Calculated surface energy and mean nearest-neighbour distance for films with (010) faces

Below are 13 films with (010) faces. For each one, the table gives surface energy and mean nearest-neighbour distance. The values come from SevenNet-l3i5 calculations in SevenNet.

```
crystal	crystal structure	film	surface energy (J/m²)	mean nearest-neighbour distance (Å)
K4HfCS6(010)	Imm2	11.3 Å	0.197	2.400
ZnWO4(010)	P2/c	11.6 Å	0.320	1.904
SrMgF4(010)	Cmc2_1	14.7 Å	0.388	2.070
NbVO5(010)	Cm	9.3 Å	0.546	1.766
AlInP2(010)	Pmc2_1	13.8 Å	0.658	2.439
CoAs2(010)	P2_1/c	11.6 Å	0.989	2.311
CoAs(010)	Pnma	5.2 Å	1.123	2.262
RuGeO4(010)	Cmmm	12.7 Å	1.153	1.908
TiAl2CoNi2(010)	Amm2	6.2 Å	1.576	2.460
MnFe3(010)	Cmmm	7.9 Å	1.825	2.417
NiPdSi2(010)	Pmc2_1	17.5 Å	1.826	2.343
MnCoP(010)	Pnma	5.2 Å	1.881	2.223
Ta3CN2(010)	Amm2	18.3 Å	2.470	2.080
```

The mean nearest-neighbour distance ranges from 1.766 Å for NbVO5(010) to 2.460 Å for TiAl2CoNi2(010). Sorting by surface energy gives no clear order in mean nearest-neighbour distance. The two look unrelated in this set.